We run SIESTA 5.4.2 with PBEsol on 9 films that contain nickel and report their calculated density of states near the Fermi level, surface energy and work function in the table.

<table>
<tr><th>crystal</th><th>crystal structure</th><th>film</th><th>DOS within 0.2 eV of the Fermi level (states/eV per atom)</th><th>surface energy (J/m²)</th><th>work function (eV)</th></tr>
<tr><td>FeCoNi(010)</td><td>Imm2</td><td>8.8 Å</td><td>1.2</td><td>3.035</td><td>4.5</td></tr>
<tr><td>VNi2(001)</td><td>Immm</td><td>18.8 Å</td><td>1.0</td><td>3.449</td><td>4.4</td></tr>
<tr><td>Zr2ZnNiGe2(010)</td><td>Immm</td><td>5.7 Å</td><td>0.9</td><td>2.251</td><td>3.9</td></tr>
<tr><td>FeNiCu(11-20)</td><td>P3m1</td><td>3.7 Å</td><td>0.8</td><td>2.789</td><td>4.0</td></tr>
<tr><td>CaNi2Si2(100)</td><td>I4/mmm</td><td>5.9 Å</td><td>0.5</td><td>1.714</td><td>3.7</td></tr>
<tr><td>NiAs2(001)</td><td>Pnnm</td><td>8.9 Å</td><td>0.5</td><td>1.361</td><td>4.7</td></tr>
<tr><td>Al3NiCu(11-20)</td><td>P3m1</td><td>6.1 Å</td><td>0.4</td><td>1.731</td><td>4.5</td></tr>
<tr><td>Al2NiCu(110)</td><td>P4/mmm</td><td>4.1 Å</td><td>0.4</td><td>1.728</td><td>4.5</td></tr>
<tr><td>NiSi2(111)</td><td>fluorite</td><td>9.3 Å</td><td>0.3</td><td>1.315</td><td>4.5</td></tr>
</table>

Crystals with a higher surface energy mostly have a higher density of states near the Fermi level as well. One exception involves Al3NiCu(11-20) and CaNi2Si2(100). The surface energy of Al3NiCu(11-20) is higher (1.731 J/m² against 1.714 J/m²), but its density of states near the Fermi level is lower (0.4 states/eV per atom against 0.5 states/eV per atom).